The table holds the volume per atom, net spin moment per atom and formation energy of 9 crystals that contain nickel. All values are my own calculations with PBE, run in VASP 6.6.1.

| crystal | volume per atom (Å³) | net moment per atom (μB) | formation energy (eV/atom) |
|---|---|---|---|
| Fe2CoNiB2 (Fmm2) | 8.9 | 0.8 | -0.25 |
| Co15Ni8B6 (Fm-3m) | 9.7 | 0.8 | -0.16 |
| Ni3Cu (I4/mmm) | 11.1 | 0.4 | 0.03 |
| Co4Ni3Cu5 (Pmm2) | 11.3 | 0.7 | 0.08 |
| FeCoNiPt (Pmmm) | 12.5 | 1.4 | -0.15 |
| Ni2W4C (Fd-3m) | 12.9 | 0.0 | -0.09 |
| Ni3PdSi6 (R-3m) | 13.7 | 0.0 | -0.41 |
| Ca3Ni4As4 (I-43m) | 18.2 | 0.0 | -0.69 |
| Ni4Sn3Sb9 (Cm) | 24.4 | 0.0 | -0.15 |

- I see the volume per atom and the net spin moment per atom moving in opposite directions in most cases: a crystal with a larger volume per atom usually has a smaller net spin moment per atom.
- FeCoNiPt does not fit this: its volume per atom is larger than that of Ni3Cu (12.5 Å³ against 11.1 Å³), yet its net spin moment per atom is larger (1.4 μB against 0.4 μB).
- Of all entries, Ni4Sn3Sb9 comes out with the largest volume per atom (24.4 Å³), while Fe2CoNiB2 has the smallest (8.9 Å³).